The table lists the formation energy and volume per atom of 7 crystals that contain silicon. All values were calculated with PBE in SIESTA 5.4.2.

```
crystal      structure  formation energy (eV/atom)  volume per atom (Å³)
Ta3Si5Ge            Cm                     −0.3675                15.071
Ni3RuSiGe3          Pm                     −0.2967                13.873
Na6SiTe          P-6m2                     −0.2873                29.470
NiIr2Mo2Si4       P3m1                     −0.1820                15.684
CdIrSi3           I4mm                     −0.1474                16.801
Si4SnC5          I-4m2                      0.0411                11.696
Si4Ge3C3          Imm2                      0.6562                15.620
```

In this table, the formation energy says little about the volume per atom. Among these crystals, the formation energy of Si4Ge3C3 is highest, at 0.6562 eV/atom. The formation energy of Ta3Si5Ge is lowest, at −0.3675 eV/atom.